Crystals that contain gallium: computed shear modulus and band gap

Using CP2K at the LDA level, we obtain the shear modulus and band gap of 6 crystals that contain gallium, listed in the table.

| crystal | structure | shear modulus (GPa) | band gap (eV) |
|---|---|---|---|
| AlGa2As3 | P3m1 | 45 | 0.8 |
| GaAl3As4 | P-43m | 44 | 1.1 |
| YGaN2 | P3m1 | 39 | 1.0 |
| GaInAsP | Pmm2 | 39 | 0.2 |
| GaTlGe2Te2 | R3m | 20 | 0.0 |
| GaTe | P-6m2 | 17 | 0.2 |

The band gap is largest for GaAl3As4, at 1.1 eV, and smallest for GaTlGe2Te2, at 0.0 eV. Crystals with a higher shear modulus mostly have a larger band gap as well. AlGa2As3 departs from this tendency. Its shear modulus is higher than that of GaAl3As4 (45 GPa against 44 GPa), but its band gap is smaller (0.8 eV against 1.1 eV).